For 18 crystals that contain carbon, I calculated the volumes per atom with PBE, using VASP 6.6.1. The values are collected below. For clarity, the mean atomic mass is derived from the formula and is not a calculated result.

| crystal | volume per atom (Å³) | mean atomic mass (u) |
|---|---|---|
| Y2Fe3Co4C3 (P6/mmm) | 11.3 | 51 |
| TaCoC (Pmma) | 11.0 | 84 |
| Ta4NiC3 (P6_3/mmc) | 12.4 | 102 |
| Ta2Nb4C3N3 (P3m1) | 11.0 | 68 |
| TaV3C4 (P-6m2) | 11.4 | 48 |
| Fe21Re2C6 (Fm-3m) | 9.8 | 56 |
| TiSi4C5 (Imm2) | 11.0 | 22 |
| TiMo2Si2C5 (R3m) | 11.9 | 36 |
| TaMoC2 (C2/m) | 10.9 | 75 |
| Zr2Ta4WC7 (Cm) | 11.6 | 84 |
| HfCr2CN2 (P3m1) | 9.9 | 54 |
| GeSnPbC (Pmm2) | 24.4 | 103 |
| NbW2C3 (P-3m1) | 10.7 | 83 |
| LaDyRu6BC3 (P-6m2) | 13.0 | 80 |
| Si8GeSn6C (Cm) | 24.4 | 64 |
| Mn20W3C6 (Fm-3m) | 10.0 | 59 |
| TaSi4C5 (Imm2) | 11.2 | 35 |
| Ti3Cr2Al2C3 (R-3m) | 12.1 | 34 |

Although the mean atomic mass is almost identical for Ta4NiC3 (102 u) and GeSnPbC (103 u), the volume per atom differs markedly: 12.4 Å³ against 24.4 Å³. I see no clear relation between the mean atomic mass and the volume per atom in this table.